## Films with (110) faces compared by surface energy and mean nearest-neighbour distance

The table lists the surface energy and mean nearest-neighbour distance of 16 films with (110) faces, calculated with PET-OMat-S in UPET.

| crystal | crystal structure | film | surface energy (J/m²) | mean nearest-neighbour distance (Å) |
|---|---|---|---|---|
| InBi(110) | zinc blende | 9.7 Å | 0.24 | 2.964 |
| LiPd2Bi(110) | P4/mmm | 9.7 Å | 0.40 | 2.715 |
| Ca2LiMg(110) | Heusler | 5.6 Å | 0.42 | 3.261 |
| MgHf2IN3(110) | P4/mmm | 11.2 Å | 0.48 | 2.289 |
| Li3Cd(110) | Fm-3m | 7.0 Å | 0.57 | 2.799 |
| AlPt(110) | P4/mmm | 13.7 Å | 0.80 | 2.640 |
| CaHfZnIr(110) | F-43m | 7.0 Å | 0.82 | 2.781 |
| ScS(110) | rock salt | 3.6 Å | 0.97 | 2.475 |
| HfTiCN(110) | P4/mmm | 8.9 Å | 1.31 | 2.153 |
| HfCo2Si(110) | P4/mmm | 3.9 Å | 1.48 | 2.443 |
| AlGaNiRu(110) | P4mm | 4.2 Å | 1.69 | 2.507 |
| FeRh(110) | CsCl type | 6.4 Å | 1.94 | 2.556 |
| Ti3Co2Mo(110) | Fmm2 | 6.4 Å | 2.26 | 2.443 |
| FeNiB(110) | Fmmm | 3.6 Å | 2.30 | 1.960 |
| VNi2(110) | Immm | 8.1 Å | 2.33 | 2.441 |
| FeCoB(110) | Fmmm | 5.4 Å | 2.67 | 2.038 |

The mean nearest-neighbour distance ranges from 1.960 Å for FeNiB(110) to 3.261 Å for Ca2LiMg(110). Crystals with a larger mean nearest-neighbour distance mostly have a lower surface energy. Compare FeRh(110) with MgHf2IN3(110): the mean nearest-neighbour distance is 2.556 Å for FeRh(110) and 2.289 Å for MgHf2IN3(110), while the surface energy is 1.94 J/m² and 0.48 J/m². So the crystal with the larger mean nearest-neighbour distance here has the higher surface energy. Another exception comes from Ti3Co2Mo(110) and HfTiCN(110). The mean nearest-neighbour distance of Ti3Co2Mo(110) is larger (2.443 Å versus 2.153 Å), yet Ti3Co2Mo(110) has a higher surface energy than HfTiCN(110), with 2.26 J/m² compared with 1.31 J/m². A similar mean nearest-neighbour distance, 2.475 Å for ScS(110) and 2.441 Å for VNi2(110), does not bring a similar surface energy. The values are 0.97 J/m² and 2.33 J/m².